### Density and formation energy of crystals that contain gallium

Here we list density and formation energy for 7 crystals that contain gallium. The calculations used PBEsol and were run in VASP 6.6.1. The mean atomic mass is not a calculated result. It follows from the formula.

\begin{tabular}{lrrr}
\hline
crystal & density (g/cm³) & formation energy (eV/atom) & mean atomic mass (u) \\
\hline
Sc3GaInN5 (R3m) & 5.8 & -1.2220 & 39 \\
ScGaN2 (Imma) & 5.7 & -1.0762 & 36 \\
Ga4In3As5P2 (R3m) & 5.2 & -0.2471 & 76 \\
Ti4AlGaC2 (P-6m2) & 4.8 & -0.7969 & 39 \\
Sc4AlGaN6 (Cmmm) & 4.7 & -1.5710 & 30 \\
Al3Ga4SbAs6 (I-4m2) & 4.7 & -0.3026 & 67 \\
Al2Ga2As3N (Pm) & 4.6 & -0.3306 & 54 \\
\hline
\end{tabular}

As a rule of thumb, a higher mean atomic mass comes with a higher formation energy in this table. Some crystals do not follow it. Compare Sc3GaInN5 and ScGaN2. Sc3GaInN5 has the higher mean atomic mass, 39 u against 36 u. But its formation energy is lower, -1.2220 eV/atom against -1.0762 eV/atom. The formation energy is highest for Ga4In3As5P2 and lowest for Sc4AlGaN6. The values are -0.2471 eV/atom and -1.5710 eV/atom. Mean formation energy: -0.2934 eV/atom for the 3 crystals that contain arsenic, -1.1665 eV/atom for the others.